## Calculated density and formation energy of crystals that contain aluminium

We calculated the density and formation energy of 9 crystals that contain aluminium with PBEsol, using VASP, and the results are given below.

```
crystal     structure  density (g/cm³)  formation energy (eV/atom)
AlCu4Si         P-6m2              7.0                       -0.06
AlIn3As2P2         Pm              4.8                       -0.27
AlGa3Ru2           C2              8.8                       -0.51
Y2AlGaNi8        Cmmm              7.6                       -0.52
Al5Ni3CuIr       P4mm              7.6                       -0.64
Al4CoNiIr2       Cmmm             10.1                       -0.79
YScAl2As4        R-3m              5.1                       -0.79
LiAl4Ag3O8         C2              4.7                       -2.12
La3Al2FeO9     P4/mmm              6.9                       -3.12
```

Across the table, the density gave no clear indication of the formation energy. AlCu4Si and La3Al2FeO9 had nearly the same density, 7.0 g/cm³ and 6.9 g/cm³, but clearly different formation energy: -0.06 eV/atom against -3.12 eV/atom.